# Maximum zone-centre phonon frequency without LO shift, density and formation energy of crystals that contain titanium

Here we look at 13 crystals that contain titanium. For each of them the table gives the maximum zone-centre phonon frequency without LO shift, density and formation energy, calculated with PET-OMat-S in UPET.

```
crystal            max. phonon at Γ, no LO shift (cm⁻¹)  density (g/cm³)  formation energy (eV/atom)
TiRe2Mo (Heusler)                                 275.5           14.038                      -0.296
TiGa2Ag (I-4m2)                                   226.8            7.311                      -0.154
Ti3NiPd4Si8 (Pm)                                  455.3            6.044                      -0.444
Ti2NiSi3 (C222)                                   402.0            4.772                      -0.444
Ti3Cu (Pm-3n)                                     292.9            5.531                      -0.053
ZrTiWN3 (P3m1)                                    573.9            9.501                      -1.151
TiNbSiGe (Pmmm)                                   357.7            6.205                      -0.362
TiNb2MoN4 (P2/m)                                  592.7            7.572                      -0.956
TiTaCu2 (Pmmm)                                    245.5           10.060                       0.038
TiWSi4 (Amm2)                                     410.7            6.718                      -0.253
Ti2SeS (P-6m2)                                    328.2            5.363                      -1.262
TiNb (CsCl type)                                  210.0            6.670                       0.071
TiVCr4C4 (C2/m)                                   699.5            5.996                      -0.304
```

Of all the crystals listed, TiVCr4C4 has the highest maximum zone-centre phonon frequency without LO shift, at 699.5 cm⁻¹. The lowest maximum zone-centre phonon frequency without LO shift belongs to TiNb, at 210.0 cm⁻¹. Crystals with a higher formation energy tend to have a lower maximum zone-centre phonon frequency without LO shift. The tendency is not without exceptions. Compare TiVCr4C4 with Ti2SeS: the formation energy of TiVCr4C4, -0.304 eV/atom, is higher than the -1.262 eV/atom of Ti2SeS, and yet the maximum zone-centre phonon frequency without LO shift of TiVCr4C4, 699.5 cm⁻¹, is higher than that of Ti2SeS, 328.2 cm⁻¹.

Whether all of these crystals can be made is a question that calculations of this kind leave open, and some of them exist only on paper.